## Table of transverse speed of sound, minimum optical phonon frequency and volume per atom, crystals that contain zirconium

This memo covers 6 crystals that contain zirconium. For each, transverse speed of sound, minimum optical phonon frequency and volume per atom were calculated with PET-MAD-S 1.6, using UPET.

| crystal | structure | transverse speed of sound (km/s) | min. optical phonon at Γ (cm⁻¹) | volume per atom (Å³) |
|---|---|---|---|---|
| ZrWSe4 | Pc | 2.1 | 47 | 22.254 |
| Zr4PdPt3Ge4 | P-43m | 2.3 | 93 | 19.577 |
| ZrTi3Si4Ge4 | C2 | 3.8 | 98 | 15.556 |
| Zr2HfCN2 | I4/mmm | 4.1 | 144 | 12.263 |
| ZrSiN2 | P4/mmm | 4.3 | -449 | 11.258 |
| Zr4HfV2N7 | Cm | 4.0 | 95 | 11.166 |

The volume per atom ranges from 11.166 Å³ for Zr4HfV2N7 to 22.254 Å³ for ZrWSe4. In most cases, a larger volume per atom goes with a lower transverse speed of sound. Zr2HfCN2 and Zr4HfV2N7 go against this. Zr2HfCN2 has the larger volume per atom (12.263 Å³ against 11.166 Å³), yet its transverse speed of sound is higher: 4.1 km/s against 4.0 km/s.

Where the table shows a negative frequency, the mode is imaginary. The structure is then not stable as it stands.